## Lattice parameter c and mean nearest-neighbour distance for crystals of the NiAs type that contain sulfur

Calculated lattice parameter c and mean nearest-neighbour distance of 8 crystals of the NiAs type that contain sulfur are given below. Method: PBE. Program: CP2K.

| crystal | c (Å) | mean nearest-neighbour distance (Å) |
|---|---|---|
| InS | 7.090 | 2.8625 |
| LuS | 6.845 | 2.7207 |
| ZrS | 7.068 | 2.6377 |
| PtS | 5.579 | 2.5682 |
| TiS | 6.448 | 2.4785 |
| VS | 6.098 | 2.3828 |
| NiS | 5.207 | 2.3792 |
| FeS | 5.110 | 2.3142 |

In most cases, the larger the mean nearest-neighbour distance, the larger the lattice parameter c. Against the tendency: mean nearest-neighbour distance 2.7207 Å for LuS and 2.6377 Å for ZrS, lattice parameter c 6.845 Å and 7.068 Å. The lattice parameter c of LuS is thus smaller despite its larger mean nearest-neighbour distance.